## Volume per atom and formation energy calculated for crystals of space group Pm that contain arsenic

Calculated values of volume per atom and formation energy are given below for 15 crystals of space group Pm that contain arsenic. All were obtained with PBEsol using VASP.

```
crystal	volume per atom (Å³)	formation energy (eV/atom)
In4Sb2AsP	30.6	-0.1131
In8Sb3As2P3	29.4	-0.1142
In4SbAsP2	28.3	-0.1280
AlIn3As4	26.8	-0.2359
Ga2Sb2AsP3	25.7	0.0097
AlGa3Sb2As2	25.6	-0.2159
Al2GaIn2As5	24.8	-0.2951
AlGa7Sb3As5	24.8	-0.2277
Si2Ge3SnAs8	24.3	0.1674
AlGa7Sb2As6	24.2	-0.2368
AlGaAsP	21.5	-0.4206
Ag6AsPS8	21.2	-0.1416
VMnAs2Br2	20.1	-0.3141
Zr4GeAs7	18.6	-0.9034
AlGa3AsN3	13.5	-0.4526
```

The formation energy is mostly higher where the volume per atom is larger. An exception is formed by AlIn3As4 and Si2Ge3SnAs8: the volume per atom of AlIn3As4 (26.8 Å³) is larger than that of Si2Ge3SnAs8 (24.3 Å³), yet its formation energy (-0.2359 eV/atom) is lower than that of Si2Ge3SnAs8 (0.1674 eV/atom).